**Calculated maximum atomic spin moments for crystals that contain silicon**

We consider 16 crystals that contain silicon. Their maximum atomic spin moments were computed in VASP at the PBEsol level and are listed below. Each structure had first been relaxed with a different method, PBE. Unlike the other columns, the mean atomic mass requires no calculation. The formula determines it.

| crystal | structure | mean atomic mass (u) | max. spin moment of an atom (μB) |
|---|---|---|---|
| CeIrSi3 | I4mm | 83.32 | 0.26 |
| V2GaAg4Si | R-3m | 78.90 | 2.18 |
| VWSi2 | Pmc2_1 | 72.74 | 0.58 |
| HfCoNiSi2 | I-4m2 | 70.46 | 0.46 |
| Co5Ir3Si8 | Cm | 68.50 | 0.47 |
| Co3PdSiGe | Pmma | 63.99 | 1.06 |
| Nb5Mn5Si6 | P31m | 56.73 | 2.71 |
| Zr5Mn5Si6 | P31m | 56.21 | 2.90 |
| Ti3Co3SiGe2 | P-62c | 54.86 | 0.01 |
| TiSi2GeSn2C2 | P3m1 | 54.76 | 1.28 |
| VCo2MoSi2 | P-4m2 | 53.49 | 0.54 |
| Mn2SiGe | P2_1 | 52.65 | 1.14 |
| HfFe6Si6 | P6/mmm | 52.47 | 1.23 |
| ScCo4Si | P-6m2 | 51.46 | 1.35 |
| Sc2V2SiGe | P4mm | 48.75 | 0.17 |
| Co8Si7Ge | Pm | 46.29 | 0.00 |

Of all entries, Zr5Mn5Si6 has the largest maximum atomic spin moment (2.90 μB). At the other end stands Co8Si7Ge, with 0.00 μB. In this table, the mean atomic mass and the maximum atomic spin moment show no clear relation.